Table of Poisson's ratio, longitudinal speed of sound, mean nearest-neighbour distance and density for elemental crystals

This table gives the Poisson's ratio, longitudinal speed of sound, mean nearest-neighbour distance and density for 10 elemental crystals. The values come from calculations with PBE, done in SIESTA.

| crystal | Poisson's ratio | longitudinal speed of sound (km/s) | mean nearest-neighbour distance (Å) | density (g/cm³) |
|---|---|---|---|---|
| Mg (fcc) | 0.30 | 5.851 | 3.19 | 1.8 |
| Si (diamond) | 0.21 | 8.720 | 2.38 | 2.3 |
| Al (hcp) | 0.37 | 6.277 | 2.83 | 2.7 |
| Ti (fcc) | 0.37 | 5.716 | 2.91 | 4.5 |
| Y (fcc) | 0.25 | 4.060 | 3.57 | 4.6 |
| Sn (diamond) | 0.26 | 3.478 | 2.89 | 5.3 |
| V (bcc) | 0.40 | 6.198 | 2.60 | 6.2 |
| Mo (bcc) | 0.30 | 6.504 | 2.74 | 10.0 |
| Ru (fcc) | 0.25 | 6.771 | 2.70 | 12.1 |
| W (bcc) | 0.29 | 5.218 | 2.76 | 18.8 |

In most cases, a higher longitudinal speed of sound goes with a smaller mean nearest-neighbour distance. Mg does not fit the pattern when set beside Sn. Its longitudinal speed of sound is higher (5.851 km/s against 3.478 km/s). Its mean nearest-neighbour distance is larger (3.19 Å against 2.89 Å). At the top of the range in longitudinal speed of sound stands Si, with 8.720 km/s. At the bottom stands Sn, with 3.478 km/s.